A table of substitution energy and density of states near the Fermi level for phosphorus-doped crystals

Each of the 10 phosphorus-doped crystals in this table has its substitution energy and density of states near the Fermi level from a PBEsol calculation run in VASP 6.6.1.

\begin{tabular}{lrrrr}
\hline
crystal & crystal structure & defect & substitution energy (eV) & DOS within 0.4 eV of the Fermi level (states/eV per atom) \\
\hline
Si7C & P-4m2 & P-doped, cell of 32 atoms & 0.5 & 0.11 \\
ZrTiAs2 & P-6m2 & P-doped, cell of 32 atoms & -0.3 & 0.43 \\
SiGe3Sn2 & P3m1 & P-doped, cell of 24 atoms & 0.1 & 0.16 \\
Zr5Al2C3 & R-3m & P-doped, cell of 30 atoms & -0.1 & 0.38 \\
RbCd4As3 & R-3m & P-doped, cell of 32 atoms & 0.2 & 0.08 \\
ZrAs & P6\_3/mmc & P-doped, cell of 32 atoms & -0.8 & 0.32 \\
Nb2SnC & P6\_3/mmc & P-doped, cell of 32 atoms & 0.7 & 0.51 \\
Ta3CN2 & Cm & P-doped, cell of 36 atoms & 2.9 & 0.42 \\
WMoN2 & P6\_3/mmc & P-doped, cell of 32 atoms & 2.1 & 0.40 \\
NbC & I4/mmm & P-doped, +1.6\% biaxial strain in the (001) plane, cell of 32 atoms & 0.8 & 0.35 \\
\hline
\end{tabular}

Knowing the substitution energy of a crystal here says little about its density of states near the Fermi level. The defects are neutral, and their energies refer to atoms exchanged with the pure elements.